For 10 films that contain lead, the surface energy, ionisation energy and band gap were computed at the r2SCAN level with GPAW. The table gives the results.

```
crystal	crystal structure	film	surface energy (J/m²)	ionisation energy (eV)	band gap (eV)
PbCl2(010)	Pnma	4.5 Å	0.1	7.50	3.718
Li2GePbS4(100)	I-42m	16.2 Å	0.4	6.47	2.232
HgPbS2(11-20)	R3m	4.1 Å	0.2	5.41	2.219
MgPbS2(010)	Pmmn	8.5 Å	0.3	4.67	1.591
PbSnS2(010)	Amm2	8.2 Å	0.3	5.40	1.418
Pb2SeS(100)	P4/nmm	8.5 Å	0.3	4.71	1.410
PbS(110)	rock salt	12.5 Å	0.3	4.69	1.401
Pb4Te2SeS(010)	C2/m	8.8 Å	0.3	4.88	1.358
PbSe(001)	rock salt	9.4 Å	0.3	4.61	1.039
SnPbTeSe(11-20)	R3m	6.6 Å	0.4	4.59	0.644
```

At the top of the ionisation energy range stands PbCl2(010) with 7.50 eV. At the bottom stands SnPbTeSe(11-20) with 4.59 eV. Crystals with a higher ionisation energy mostly have a larger band gap as well. An exception appears between Pb4Te2SeS(010) (ionisation energy 4.88 eV, band gap 1.358 eV) and MgPbS2(010) (ionisation energy 4.67 eV, band gap 1.591 eV). The ionisation energy is higher for Pb4Te2SeS(010), but its band gap is smaller. The mean ionisation energy is 4.70 eV for the 4 crystals that contain selenium and 5.69 eV for the remaining ones.